Calculated defect formation energy and outward shift of the neighbours of point defects in crystals that contain manganese

The table below lists the defect formation energy and outward shift of the neighbours of 9 point defects in crystals that contain manganese, calculated with LDA in VASP.

| crystal | crystal structure | defect | defect formation energy (eV) | mean outward shift of neighbours (Å) |
|---|---|---|---|---|
| MnS | rock salt | Mn vacancy, cell of 31 atoms | -1.75 | 0.056 |
| TiMnCo2 | Heusler | Ti-on-Mn antisite, cell of 32 atoms | -0.89 | -0.015 |
| MnCr2S4 | spinel | Cr-on-Mn antisite, cell of 28 atoms | 0.09 | -0.007 |
| MnCo2Si | Heusler | Mn vacancy, cell of 31 atoms | 0.72 | -0.006 |
| TiMnPd2Sb2 | R3m | Pd-on-Ti antisite, cell of 24 atoms | 1.19 | 0.131 |
| VMn | CsCl type | V-on-Mn antisite, cell of 32 atoms | 1.26 | 0.017 |
| KLiMnO2 | C2/m | Li vacancy, cell of 29 atoms | 1.34 | 0.220 |
| Mn2MoSnO7 | Cm | O vacancy (site 1 of 5), cell of 32 atoms | 3.02 | -0.183 |
| Li2MnO3 | C2/m | Li vacancy (site 3 of 3), cell of 35 atoms | 4.28 | 0.044 |

Within this set, the outward shift of the neighbours offers no reliable guide to the defect formation energy. Taking separately the 3 crystals that contain oxygen, one finds a mean defect formation energy of 2.88 eV for them and of 0.10 eV for the rest.

The defects are neutral, and their energies refer to atoms exchanged with the pure elements.